**A survey of outward shift of the neighbours and defect formation energy in point defects in crystals that contain scandium**

For 8 point defects in crystals that contain scandium, the outward shift of the neighbours and defect formation energy were calculated with SevenNet-0, using SevenNet. The results are collected in the table that follows.

| crystal | crystal structure | defect | mean outward shift of neighbours (Å) | defect formation energy (eV) |
|---|---|---|---|---|
| Y2ScAlN4 | P2/m | Al-on-Y antisite (site 1 of 2), cell of 32 atoms | −0.14 | 1.6 |
| Sc2AlGaO6 | R3 | O vacancy (site 2 of 2), cell of 39 atoms | −0.04 | 5.7 |
| ScAlGa4As6 | Cm | As vacancy (site 4 of 6), cell of 35 atoms | −0.59 | 2.2 |
| ScAl3O6 | R3 | Al vacancy (site 3 of 3), cell of 39 atoms | 0.20 | 11.0 |
| ScPtSb | half-Heusler | Pt-on-Sc antisite, cell of 24 atoms | −0.04 | 3.2 |
| ScInO3 | R3m | Sc vacancy, cell of 34 atoms | 0.10 | 13.2 |
| ScZrTaO6 | P4_2nm | Ta vacancy, cell of 35 atoms | 0.29 | 17.6 |
| CuScO2 | R-3m | Cu vacancy, cell of 27 atoms | 0.07 | 0.6 |

There is a general tendency for the defect formation energy to be higher where the outward shift of the neighbours is larger. The trend fails for the Cu vacancy in CuScO2 against the As vacancy in ScAlGa4As6: the Cu vacancy in CuScO2 leads in outward shift of the neighbours (0.07 Å against −0.59 Å), but its defect formation energy is lower (0.6 eV against 2.2 eV). Averaged over the 5 crystals that contain oxygen, the outward shift of the neighbours is 0.12 Å. For the remainder, the average is −0.26 Å. Each defect is neutral, and its energy is calculated for atoms exchanged with the pure elements.